### Table of band gaps for crystals of space group P-43m

For 11 crystals of space group P-43m, the band gaps were calculated with r2SCAN, using VASP, and are given in the following table. All calculations use structures relaxed beforehand with PBEsol. Unlike the other columns, the mean atomic mass is obtained from the formula and not from calculation.

\begin{tabular}{lrr}
\hline
crystal & mean atomic mass (u) & band gap (eV) \\
\hline
Ti4H3F5 & 24.12 & 0.0 \\
Si7Sn & 39.41 & 0.4 \\
Si4Ge3C & 42.78 & 0.0 \\
AlB3As4 & 44.89 & 1.1 \\
B4Sb3P & 54.94 & 0.9 \\
GaAl3As4 & 56.29 & 1.5 \\
Al4Sb3P & 63.02 & 1.2 \\
Ga4Sb3P & 84.39 & 0.2 \\
Ge3Sn5 & 101.43 & 0.0 \\
Cd3HgSe4 & 106.71 & 0.6 \\
LuPtBi & 193.01 & 0.0 \\
\hline
\end{tabular}

In the series B4Sb3P 0.9 eV, Al4Sb3P 1.2 eV, Ga4Sb3P 0.2 eV, a single element is replaced by the next one down its group, but the band gap does not change in one direction throughout. No systematic dependence of the mean atomic mass on the band gap can be discerned among the crystals listed. The 3 crystals that contain aluminium have a mean band gap of 1.3 eV. For the remaining crystals the mean is 0.3 eV.